Minimum direct gaps calculated for crystals of three elements

For 8 crystals of three elements we have calculated the minimum direct gaps with LDA, using SIESTA, and the results are collected in the following table. A word on the structures: they were relaxed with HSE06 before the calculations reported here. The mean atomic mass in the table is not a result of the calculations. It follows directly from the formula.

| crystal | mean atomic mass (u) | minimum direct gap (eV) |
|---|---|---|
| ZnHgS2 (R3m) | 82.5 | 0.395 |
| CaAl2O4 (P2_1/m) | 22.6 | 5.070 |
| AlWO4 (C2/m) | 45.8 | 1.094 |
| ZrGeO4 (I4_1/a) | 38.0 | 3.958 |
| CsPbI3 (Pnma) | 144.2 | 2.423 |
| CdPb4Te5 (C2/m) | 157.9 | 0.977 |
| SrMg2As2 (P-3m1) | 57.2 | 1.475 |
| HfCdO3 (R-3) | 67.8 | 3.027 |

The mean atomic mass tends to run against the minimum direct gap. Crystals whose minimum direct gap is larger mostly show a lower mean atomic mass, though not in every case. The tendency does not hold for CsPbI3 and AlWO4. Here the crystal with the larger minimum direct gap, CsPbI3 (2.423 eV against 1.094 eV), has the higher mean atomic mass: 144.2 u against 45.8 u. Averaged over the 4 crystals that contain oxygen, the minimum direct gap comes to 3.287 eV, compared with 1.318 eV for the rest. Of all the crystals in the table, CaAl2O4 has the largest minimum direct gap, 5.070 eV, and ZnHgS2 the smallest, 0.395 eV.